Computed values for crystals that contain magnesium: band gaps

The following data cover 11 crystals that contain magnesium. Their band gaps were calculated with revPBE, using SIESTA. The structures used had previously been relaxed with PBE. The mean atomic mass requires no calculation, being determined by the formula.

| crystal | mean atomic mass (u) | band gap (eV) |
|---|---|---|
| MgHg5Se3S3 (P3m1) | 113.4 | 0.0 |
| MgPbSeS (R3m) | 85.6 | 1.0 |
| Mg3Hg (P6_3/mmc) | 68.4 | 0.0 |
| Mg3Au (P6_3/mmc) | 67.5 | 0.0 |
| MgMn5Se3S3 (P3m1) | 52.7 | 0.4 |
| Mg3Ag (Immm) | 45.2 | 0.0 |
| Mg3Ag (P6_3/mmc) | 45.2 | 0.0 |
| MgZnGe2O6 (R3) | 33.1 | 2.8 |
| MgGeO3 (C2/m) | 29.0 | 2.4 |
| Mg3ZnO4 (Cmmm) | 25.3 | 3.3 |
| Mg2SiGeO6 (Cm) | 24.5 | 3.2 |

On the whole, a larger band gap goes with a lower mean atomic mass. One departure from the tendency involves MgPbSeS and Mg3Ag (Immm). Although MgPbSeS has the larger band gap of the two, at 1.0 eV against 0.0 eV, its mean atomic mass of 85.6 u is higher than the 45.2 u of Mg3Ag (Immm). Averaged over the 4 crystals that contain oxygen, the band gap is 2.9 eV. For the others the mean is 0.2 eV.